We calculated the maximum zone-centre phonon frequency without LO shift and volume per atom of 8 crystals of space group Pmm2 with PBEsol, using the unnamed code. The results are shown in the table below. Unlike the other columns, the mean atomic mass needs no calculation of this kind. We can work it out from the formula alone.

```
crystal	max. phonon at Γ, no LO shift (cm⁻¹)	mean atomic mass (u)	volume per atom (Å³)
GaIn3As4	241	89.2	26.747
ZrHf3O8	688	62.9	10.988
GaIn3P4	350	67.3	23.975
Hg4SeS3	269	122.2	26.188
HfNbPb2O6	657	78.2	13.717
Ga6Sb3AsP2	332	76.7	24.528
Al2GaInP4	431	45.3	21.476
GaIn3Sb4	200	112.7	33.056
```

The maximum zone-centre phonon frequency without LO shift spans a range from 200 cm⁻¹ for GaIn3Sb4 up to 688 cm⁻¹ for ZrHf3O8. These are the lowest and highest values in the table. Sorted by volume per atom, the crystals follow exactly the reverse sequence of the one we get when sorting by maximum zone-centre phonon frequency without LO shift. This holds for every crystal in the table.